# Table of change in volume per atom and distance to the site's neighbours for point defects in crystals that contain barium

The workflow computed change in volume per atom and distance to the site's neighbours for 17 point defects in crystals that contain barium. It used PBE as the method and CP2K as the program. The results are collected in the following table.

| crystal | crystal structure | defect | change in volume (%) | mean distance to neighbours (Å) |
|---|---|---|---|---|
| Ba3N | P6_3/mcm | 5.56% Ca | −2.0 | 2.4434 |
| BaRu2As2 | I4/mmm | 10% Si | −0.6 | 2.3535 |
| Ba2HfTiO6 | P4/mmm | V-doped, cell of 40 atoms | −0.4 | 2.0103 |
| BaGaCu2 | R-3m | 25% Ge | −0.3 | 2.5238 |
| BaAlGe | P-6m2 | Ga-doped, +2.25% biaxial strain in the (0001) plane, cell of 24 atoms | −0.2 | 2.6002 |
| BaSrNb2O6 | Fm-3m | H-doped, cell of 30 atoms | 0.1 | 2.0835 |
| Ba3Al2Si2 | Immm | 10% Ge | 0.4 | 2.6147 |
| BaAgAs | P6_3/mmc | Mg-doped, cell of 24 atoms | 0.7 | 2.6732 |
| BaPt5 | P6/mmm | 10% Ag | 1.0 | 2.7698 |
| Ba2MgReO6 | Fm-3m | 16.7% N | 1.2 | 2.0659 |
| Ba2YCu3O6 | P4/mmm | 8.33% C | 1.5 | 1.6061 |
| Ba2TiTaO6 | P4/mmm | 16.7% N | 3.2 | 2.0846 |
| Ba2TaSnO6 | P4/mmm | 16.7% H | 3.5 | 2.1781 |
| BaZrO3 | P4/mmm | 16.7% Cl, +1.5% biaxial strain in the (001) plane | 3.6 | 2.4154 |
| BaTiO3 | Pmm2 | 16.7% C, +1.5% biaxial strain in the (100) plane | 3.9 | 2.1803 |
| Ba3ZrTi2O9 | Amm2 | 5.56% P | 5.0 | 2.4143 |
| Ba2ZrHfO6 | P4/mmm | 8.33% Cl | 5.2 | 2.5344 |

In this table, the distance to the site's neighbours and the change in volume per atom show no clear relation. The 10 crystals that contain oxygen have a mean distance to the site's neighbours of 2.1573 Å. The other crystals have a mean distance to the site's neighbours of 2.5684 Å. The distance to the site's neighbours is almost equal for H-doped BaSrNb2O6 (2.0835 Å) and Ba2TiTaO6 with 16.7% N (2.0846 Å). The change in volume per atom, however, is 0.1 % for the first and 3.2 % for the second.